# Computed density and mean nearest-neighbour distance for crystals of space group R3

The table lists the density and mean nearest-neighbour distance of 13 crystals of space group R3, calculated with PBE in Quantum ESPRESSO 7.5. The mean atomic masses were derived from the formulas alone.

| crystal | density (g/cm³) | mean atomic mass (u) | mean nearest-neighbour distance (Å) |
|---|---|---|---|
| Ni3RuSi4 | 6.8 | 48.7 | 2.38 |
| LaScAlBiO6 | 6.4 | 51.6 | 2.05 |
| MgCdSn2O6 | 6.2 | 47.0 | 2.09 |
| KNaTa2O6 | 5.9 | 52.0 | 2.06 |
| Y3ScIn4O12 | 5.9 | 48.1 | 2.15 |
| CsNaPb2F6 | 5.5 | 68.4 | 2.50 |
| Sc2Al3GaIn2O12 | 5.2 | 33.1 | 1.95 |
| BaCo2SbAsO8 | 5.1 | 44.6 | 1.95 |
| ScAlGa2O6 | 5.1 | 30.7 | 1.94 |
| Y3ScO6 | 4.8 | 40.8 | 2.18 |
| ScAl2GaO6 | 4.5 | 26.5 | 1.93 |
| Al2GaInS6 | 3.7 | 43.1 | 2.41 |
| LiNiP3O9 | 2.4 | 21.6 | 1.60 |

The mean atomic mass mostly rose with the mean nearest-neighbour distance across the table. Against this, Al2GaInS6 had a larger mean nearest-neighbour distance than LaScAlBiO6 (2.41 Å and 2.05 Å), while its mean atomic mass was lower (43.1 u and 51.6 u).

The densities here were likely slightly low, since PBE usually overestimates volumes a little. Not all of these crystals are necessarily obtainable in practice, and some are purely hypothetical. Calculations of this kind did not settle that question.